Listed here are 8 crystals of three elements together with their maximum atomic spin moments, as calculated in the unnamed plane-wave code at the HSE06+D3(BJ)-ATM level. The geometries come from an earlier relaxation with PBEsol. Unlike the other columns, the mean atomic mass is fixed by the formula and was not calculated.

| crystal | max. spin moment of an atom (μB) | mean atomic mass (u) |
|---|---|---|
| VSiO4 (I4_1md) | 0.8 | 24 |
| Ti3VO8 (C2/m) | 0.8 | 27 |
| CsErSe4 (P4/nbm) | 3.0 | 103 |
| Nd2TeS2 (P-3m1) | 3.0 | 96 |
| Sm2TeS2 (P-3m1) | 5.3 | 98 |
| SmClO (P4/nmm) | 4.9 | 67 |
| CsErS4 (P4/nbm) | 3.0 | 71 |
| SrRuO3 (I4/mcm) | 1.1 | 47 |

Splitting the table, the 4 crystals that contain oxygen give a mean maximum atomic spin moment of 1.9 μB, while the others give 3.6 μB. The mean atomic mass and the maximum atomic spin moment tend to go up and down together across the table. SmClO does not follow this pattern: its maximum atomic spin moment is larger than that of CsErSe4 (4.9 μB against 3.0 μB), yet its mean atomic mass is lower (67 u against 103 u).